Computed bulk modulus, volume per atom, density and Young's modulus across crystals of space group Imm2

This table covers 11 crystals of space group Imm2. It shows bulk modulus, volume per atom, density and Young's modulus. Each value is a MACE-MPA-0+D3(BJ) result from MACE 0.3.16.

```
crystal     bulk modulus (GPa)  volume per atom (Å³)  density (g/cm³)  Young's modulus (GPa)
TaNbP2                     261                  15.0            9.267                  344.4
CdHg4Te4S                   40                  33.1            7.307                   33.9
HfTiSn2O8                  196                  12.0            6.834                  233.8
SiGe2SnO8                  226                   9.8            5.919                  317.6
Al2BSbAs2                   87                  21.0            4.430                   87.0
SrSc2TiO6                  118                  12.5            4.280                  117.8
Al2GaAs3                    84                  22.8            4.226                   93.8
Al4GaAs5                    87                  22.8            4.022                   93.6
Al3SbAs2                    77                  24.4            3.993                   82.8
Mg2ZnBe2O5                 138                   9.6            3.652                  161.8
Al2GaP3                     96                  20.2            2.967                  111.1
```

There is a tendency here. Crystals with a higher bulk modulus mostly show a higher Young's modulus too. Take Al2BSbAs2 and Al2GaAs3. Al2BSbAs2 has the higher bulk modulus, 87 GPa against 84 GPa. But its Young's modulus is lower, 87.0 GPa against 93.8 GPa. Compare the two ends. TaNbP2 shows the highest bulk modulus, 261 GPa. CdHg4Te4S shows the lowest bulk modulus, 40 GPa. Whether each crystal can be made is a separate question. Calculations like these leave it open. Some of the crystals exist only on paper.